Density and lattice parameter a of crystals of space group P3m1 that contain bismuth from calculation

The density and lattice parameter a in this table belong to 8 crystals of space group P3m1 that contain bismuth and result from calculations with PBE in ABINIT 10.8.3.

```
crystal    density (g/cm³)   a (Å)
Ga2BiN3               7.48  3.3373
HgSiBiN               7.91  4.0304
ZnHgBiCl              6.22  4.6761
AlInBi2               6.34  4.6854
ZnHgBiBr              6.50  4.6916
ZnHgBiI               6.64  4.7206
YbMg2BiSb             6.27  4.7411
SnPbBi2               7.98  5.0583
```

Of all entries, SnPbBi2 shows the largest lattice parameter a (5.0583 Å) and Ga2BiN3 the smallest (3.3373 Å). In this table the lattice parameter a does not follow the density in any clear way. Take the series ZnHgBiCl 4.6761 Å, ZnHgBiBr 4.6916 Å, ZnHgBiI 4.7206 Å: one element moves down its group, and the lattice parameter a goes up at every step. HgSiBiN (7.91 g/cm³) and SnPbBi2 (7.98 g/cm³) hardly differ in density. Their lattice parameter a values, 4.0304 Å and 5.0583 Å, differ clearly.